The lattice parameter a, band gap and formation energy of crystals with the half-Heusler structure as calculated

Below are 10 crystals with the half-Heusler structure with their lattice parameter a, band gap and formation energy. All values are calculated, with vdW-DF-cx in SIESTA 5.4.2.

<table>
<tr><th>crystal</th><th>a (Å)</th><th>band gap (eV)</th><th>formation energy (eV/atom)</th></tr>
<tr><td>LiSnBi</td><td>7.26</td><td>0.000</td><td>−0.091</td></tr>
<tr><td>LiMgAl</td><td>6.37</td><td>0.000</td><td>0.238</td></tr>
<tr><td>LiInGe</td><td>6.36</td><td>0.000</td><td>−0.251</td></tr>
<tr><td>ScPdSb</td><td>6.33</td><td>0.260</td><td>−1.022</td></tr>
<tr><td>LiCuBi</td><td>6.32</td><td>0.000</td><td>0.107</td></tr>
<tr><td>ZrPtSi</td><td>6.10</td><td>1.368</td><td>−1.026</td></tr>
<tr><td>ScPdAs</td><td>6.09</td><td>0.475</td><td>−1.047</td></tr>
<tr><td>HfNiSn</td><td>6.06</td><td>0.444</td><td>−0.627</td></tr>
<tr><td>LiGaGe</td><td>6.03</td><td>0.000</td><td>−0.287</td></tr>
<tr><td>ScPdP</td><td>5.96</td><td>0.581</td><td>−1.069</td></tr>
</table>

Down the group, each replacement lowers the band gap: ScPdP 0.581 eV, ScPdAs 0.475 eV, ScPdSb 0.260 eV. In most pairs of crystals, the one with the higher formation energy has the smaller band gap. One deviation concerns ZrPtSi and ScPdAs: with −1.026 eV/atom against −1.047 eV/atom, ZrPtSi has the higher formation energy, yet its band gap, 1.368 eV, is larger than the 0.475 eV of ScPdAs. I split the table into the 5 crystals that contain lithium and the others. The mean band gap is 0.000 eV for the first group and 0.626 eV for the second.